This entry covers 16 point defects in crystals that contain gallium. Their distance to the site's neighbours and change in volume per atom were calculated with PET-OMAD-S+D3(BJ), using UPET.

```
crystal,crystal structure,defect,mean distance to neighbours (Å),change in volume (%)
Al2GaInP4,P-4m2,6.25% Bi,2.61,2.514
Al2GaN3,P3m1,"Cd-doped, cell of 48 atoms",2.12,1.590
Al7GaAs4P4,Pmm2,25% Ge,2.43,0.726
GaIn3SbP3,Pmm2,16.7% Sn,2.66,0.517
Ga2InP3,I-4m2,6.67% Si,2.43,0.512
GaAlP2,P3m1,2.78% Se,2.49,0.317
Al5GaSb6,Cm,8.33% Te,2.72,0.150
GaAs,Cmc2_1,"Ge-doped, +1% biaxial strain in the (10-10) plane, cell of 32 atoms",2.40,0.001
Al2Ga3SbAs4,R3m,"Si-doped, cell of 30 atoms",2.38,-0.139
YScGaN3,P3m1,16.7% Ge,2.11,-0.264
Ga2TeSe,P6_3mc,"12.5% Sb, +0.8% biaxial strain in the (0001) plane",2.59,-0.281
GaAlN2,P3m1,"Si-doped, +1.6% biaxial strain in the (0001) plane, cell of 32 atoms",1.81,-0.477
GaBAs2,R3m,"Si-doped, cell of 28 atoms",2.31,-0.562
YGa3N4,P3m1,"Si-doped, cell of 32 atoms",1.81,-1.162
Ga3As2P,P3m1,"C-doped, cell of 24 atoms",2.04,-3.870
GaAlSb2,P3m1,"C-doped, cell of 36 atoms",2.03,-4.387
```

A larger change in volume per atom usually goes with a larger distance to the site's neighbours here. This is a tendency, not a strict rule. Cd-doped Al2GaN3 has a larger change in volume per atom than Ga2TeSe with 12.5% Sb, at 1.590 % against -0.281 %. Yet its distance to the site's neighbours is smaller, at 2.12 Å against 2.59 Å.